**Results for films that contain fluorine: band gap, ionisation energy and electron affinity**

The table lists the band gap, ionisation energy and electron affinity of 6 films that contain fluorine, calculated with HSE06 in the unnamed plane-wave code. The structures entering these calculations are those obtained earlier by relaxation with r2SCAN.

| crystal | crystal structure | film | band gap (eV) | ionisation energy (eV) | electron affinity (eV) |
|---|---|---|---|---|---|
| BaAlGeF(101) | P4/nmm | 11.6 Å | 0.21 | 2.250 | 2.038 |
| MnNiF6(11-20) | R-3 | 9.9 Å | 0.46 | 9.095 | 8.638 |
| Li2VO2F(110) | C2/m | 7.9 Å | 1.84 | 3.812 | 1.973 |
| MoBiF6(10-10) | R-3 | 4.9 Å | 3.16 | 6.337 | 3.176 |
| LiCoF4(010) | P2_1/c | 4.8 Å | 4.12 | 10.309 | 6.194 |
| ThNa2F6(10-10) | P-62m | 15.6 Å | 8.51 | 9.348 | 0.835 |

A larger band gap is, for the most part, accompanied by a higher ionisation energy. Li2VO2F(110) and MnNiF6(11-20) go against this tendency: Li2VO2F(110) has the larger band gap of the two (1.84 eV against 0.46 eV), yet its ionisation energy, 3.812 eV, is lower than that of MnNiF6(11-20), 9.095 eV. Of the crystals in the table, ThNa2F6(10-10) has the largest band gap, 8.51 eV, and BaAlGeF(101) the smallest band gap, 0.21 eV.